The table lists densities for 7 crystals of two elements, calculated with M06-SX in VASP. Mean atomic masses come from the chemical formulas, not from the calculations.

| crystal | structure | mean atomic mass (u) | density (g/cm³) |
|---|---|---|---|
| PdSn2 | fluorite | 115 | 8.5 |
| RhSn2 | fluorite | 113 | 8.9 |
| CuSn2 | fluorite | 100 | 7.5 |
| GaSb | zinc blende | 96 | 5.6 |
| HfO2 | P4_2/nmc | 70 | 10.6 |
| CdO | CsCl type | 64 | 8.8 |
| ZrO2 | P4_2/nmc | 41 | 6.0 |

The density and the mean atomic mass show no clear relation here. The density is highest for HfO2, at 10.6 g/cm³, and lowest for GaSb, at 5.6 g/cm³. The mean atomic mass of RhSn2, 113 u, differs clearly from that of CdO, 64 u, although their densities are close (8.9 g/cm³ and 8.8 g/cm³).